**Elastic constant C11 and elastic constant C33 of crystals that contain manganese**

This file holds elastic constant C11 and elastic constant C33 for 15 crystals that contain manganese. The values come from PBEsol calculations run in the unnamed plane-wave code.

| crystal | C11 (GPa) | C33 (GPa) |
|---|---|---|
| KMnAgCl6 (P312) | 33.22 | 13 |
| TiMnF6 (R-3) | 34.88 | 52 |
| MnGaInTe4 (I-4) | 43.68 | 41 |
| MnNiF6 (R-3) | 76.93 | 111 |
| MnInAsSe (R3m) | 88.67 | 80 |
| Mn2FeC6N6 (P-31m) | 98.60 | 133 |
| MnZnGe (P4/nmm) | 178.37 | 251 |
| Ca3MnO4 (P4/mmm) | 218.01 | 236 |
| SrMnWO6 (P312) | 230.70 | 117 |
| SrMnSeO6 (P312) | 252.17 | 142 |
| MnNiC2O6 (R-3) | 253.28 | 146 |
| SrMnSO6 (P312) | 282.07 | 165 |
| ScTaMnCo (P4mm) | 327.09 | 298 |
| MnFe2Pt5 (I4/mmm) | 386.52 | 329 |
| Mn6AlCuC2 (P4/mmm) | 442.53 | 404 |

Mn6AlCuC2 has the highest elastic constant C11 in the table, 442.53 GPa. KMnAgCl6 has the lowest elastic constant C11, 33.22 GPa. In most cases, the elastic constant C33 is higher where the elastic constant C11 is higher. This is a tendency, not a rule.

SrMnSeO6 is an exception. Its elastic constant C11 is higher than that of MnZnGe (252.17 GPa against 178.37 GPa). Yet its elastic constant C33 is lower: 142 GPa against 251 GPa. Likewise, MnNiC2O6 has a higher elastic constant C11 than Ca3MnO4, 253.28 GPa against 218.01 GPa, but a lower elastic constant C33, 146 GPa against 236 GPa. Not all of these crystals may be possible to make. Calculations of this kind do not show this. Some exist only on paper.